# Point defects in crystals that contain bismuth: change in volume per atom, substitution energy and distance to the site's neighbours

Below are change in volume per atom, substitution energy and distance to the site's neighbours of 14 point defects in crystals that contain bismuth. All values were calculated with MACE-MPA-0 in MACE.

```
crystal,crystal structure,defect,change in volume (%),substitution energy (eV),mean distance to neighbours (Å)
Nb6BiSb,Pm-3,"Cd-doped, cell of 32 atoms",0.16,1.889,3.006
Ag3BiTe4,C2/m,"P-doped, cell of 24 atoms",-2.42,1.039,2.764
La4BiSb3,Pm-3m,"Sn-doped, cell of 32 atoms",-0.14,1.018,3.282
Pt2Bi3Sb,R-3,"Cd-doped, cell of 24 atoms",0.30,0.830,2.943
Ca3TiBi2C,P-6m2,"Ge-doped, cell of 28 atoms",-1.32,0.417,3.467
LaBiTeO2,I4mm,"Ge-doped, cell of 25 atoms",1.85,0.415,2.466
GaPt6Bi,P4/mmm,"Zn-doped, cell of 32 atoms",-0.17,0.295,2.790
Ca4BiAs,I4mm,"P-doped, cell of 30 atoms",-0.39,0.252,3.197
MgTiBi2S6,R3,"Cd-doped, cell of 30 atoms",-1.97,0.151,2.756
La2BiO2,I4/mmm,"Nd-doped, cell of 25 atoms",0.71,0.139,2.352
Cu3BiS3,P2_12_12_1,"Se-doped, cell of 28 atoms",0.63,0.113,2.535
AlAg6Bi,Pmm2,"Zn-doped, cell of 32 atoms",0.10,0.093,2.956
AlGaBi2,Cm,"P-doped, cell of 24 atoms",-3.85,-0.710,2.444
SrBi2O6,P-31m,"Ge-doped, cell of 27 atoms",-3.97,-1.352,1.940
```

- The largest change in volume per atom belongs to Ge-doped LaBiTeO2 (1.85 %), the smallest change in volume per atom to Ge-doped SrBi2O6 (-3.97 %).
- Here substitution energy says little about change in volume per atom.
- For the 3 crystals that contain lanthanum, mean change in volume per atom is 0.81 %. For all others it is -1.17 %.

All defects are neutral, with energies referred to atoms exchanged with the pure elements.